Crystals that contain platinum: density, Young's modulus and elastic constant C13

For 7 crystals that contain platinum, the following table gives the density, Young's modulus and elastic constant C13 as calculated with r2SCAN+rVV10 in VASP.

```
crystal            density (g/cm³)  Young's modulus (GPa)  C13 (GPa)
PtTeSe (P3m1)                9.793                  85.81         36
PtS2 (CdI2 type)             7.679                  85.45         27
PtTe2 (CdI2 type)            9.950                  85.28         32
PtS2 (P6_3mc)                7.424                  76.55         22
PtSe2 (CdI2 type)            9.195                  71.15         29
PtSnS4 (P3m1)                5.782                  65.55         16
PtSnSe2S2 (P3m1)             6.628                  62.43         19
```

The elastic constant C13 ranges from 16 GPa for PtSnS4 to 36 GPa for PtTeSe. In most cases, a crystal with a higher elastic constant C13 also has a higher density. An exception is PtTeSe: its elastic constant C13 of 36 GPa is higher than that of PtTe2 (32 GPa), while its density of 9.793 g/cm³ is lower than that of PtTe2 (9.950 g/cm³). The series PtS2 (CdI2 type) 27 GPa, PtSe2 29 GPa, PtTe2 32 GPa differs only in one element, taken from successive rows of one group, and the elastic constant C13 rises throughout. For the crystals that contain sulfur, 4 in number, the mean elastic constant C13 is 21 GPa, while the remaining crystals average 32 GPa.